## Calculated Debye temperature, bulk modulus and elastic constant C33 of crystals that contain indium

The table lists the Debye temperature, bulk modulus and elastic constant C33 of 11 crystals that contain indium, calculated with PET-OMat-S in UPET.

| crystal | structure | elastic Debye temperature (K) | bulk modulus (GPa) | C33 (GPa) |
|---|---|---|---|---|
| InSnBi | I4mm | 91.19 | 43 | 57.42 |
| Ga2InSbN2 | I-4m2 | 215.78 | 82 | 94.86 |
| In3Co2Ni | P-3m1 | 278.86 | 116 | 205.89 |
| Al2In4Sb3As3 | P3m1 | 232.26 | 45 | 89.58 |
| InBO3 | R-3c | 545.11 | 149 | 175.67 |
| Ga2InAs3 | I-4m2 | 275.63 | 55 | 83.07 |
| YScIn2N4 | I-4m2 | 524.05 | 160 | 276.49 |
| InBi2N3 | P-3m1 | 305.61 | 137 | 222.64 |
| LuIn3C3 | P6_3/mmc | 374.27 | 106 | 157.42 |
| TaInCoRu | P4mm | 320.60 | 167 | 187.86 |
| GaInSe3 | P6_3/mmc | 191.37 | 52 | 77.67 |

At 545.11 K, the Debye temperature of InBO3 is the highest in the set. That of InSnBi, 91.19 K, is the lowest. Crystals with a higher Debye temperature tend to have a higher bulk modulus. The tendency does not hold for InBO3 and TaInCoRu. The Debye temperature of InBO3 is higher, 545.11 K against 320.60 K, but its bulk modulus, 149 GPa, is lower than that of TaInCoRu, 167 GPa.